## Films that contain arsenic compared by ionisation energy and mean nearest-neighbour distance

For 10 films that contain arsenic, we calculated ionisation energy and mean nearest-neighbour distance with LDA, using SIESTA 5.4.2. The results are given in the following table.

| crystal | crystal structure | film | ionisation energy (eV) | mean nearest-neighbour distance (Å) |
|---|---|---|---|---|
| In2SbAs(110) | – | 9 Å, As at the surface | 4.98 | 2.70 |
| MgGeAs2(110) | I-42d | 4.2 Å | 5.47 | 2.40 |
| GaAs(110) | zinc blende | 6.0 Å | 5.14 | 2.44 |
| AlGaAsN(11-20) | P3m1 | 7.0 Å | 4.99 | 2.01 |
| Hg2AsI(11-20) | R3m | 4.4 Å | 5.79 | 2.61 |
| Al2Ga2In2Sb3As3(100) | – | 8 Å, Sb at the surface | 4.46 | 2.51 |
| InAs(11-20) | wurtzite | 6.4 Å | 5.35 | 2.62 |
| CdSnAs2(11-20) | R-3m | 4.0 Å | 5.11 | 2.52 |
| BeGeAs2(11-20) | R3m | 3.8 Å | 5.46 | 2.24 |
| BaZnAsF(100) | P4/nmm | 4.2 Å | 3.83 | 2.48 |

The ionisation energy does not follow the mean nearest-neighbour distance in any evident way for this set of crystals. At the upper end of the ionisation energy column stands Hg2AsI(11-20) with 5.79 eV. At the lower end stands BaZnAsF(100) with 3.83 eV.